# Crystals with the fluorite structure compared by maximum zone-centre phonon frequency without LO shift, lattice parameter a and Fermi velocity

Below you'll find maximum zone-centre phonon frequency without LO shift, lattice parameter a and Fermi velocity for 14 crystals with the fluorite structure. These are calculated values (PBEsol, run in VASP).

```
crystal  max. phonon at Γ, no LO shift (cm⁻¹)  a (Å)  mean Fermi velocity (×10⁵ m/s)
GeSn2                                  125.10  6.863                            9.58
ZrSe2                                  154.85  6.512                            3.40
SiPb2                                  172.61  6.987                            7.94
PdGe2                                  173.26  5.984                            8.76
CoAg2                                  212.90  5.899                            1.64
SiGe2                                  233.71  6.139                           11.79
ZrS2                                   262.43  6.190                            3.39
HfCl2                                  264.46  6.125                            2.08
TiAl2                                  325.85  6.147                            4.13
EuH2                                   962.00  5.472                            1.12
ZrH2                                  1228.54  4.763                            2.61
TiH2                                  1312.01  4.376                            1.94
TaH2                                  1316.48  4.496                            5.46
CrH2                                  1405.15  4.044                            3.24
```

Crystals with a larger lattice parameter a mostly have a lower maximum zone-centre phonon frequency without LO shift, though not in every case. One exception is TiAl2 compared with CoAg2: the lattice parameter a of TiAl2 is larger (6.147 Å against 5.899 Å), but its maximum zone-centre phonon frequency without LO shift is higher, at 325.85 cm⁻¹ against 212.90 cm⁻¹. The same thing happens with ZrS2 and PdGe2. The lattice parameter a of ZrS2 is larger than that of PdGe2 (6.190 Å vs. 5.984 Å), yet its maximum zone-centre phonon frequency without LO shift is higher (262.43 cm⁻¹ vs. 173.26 cm⁻¹).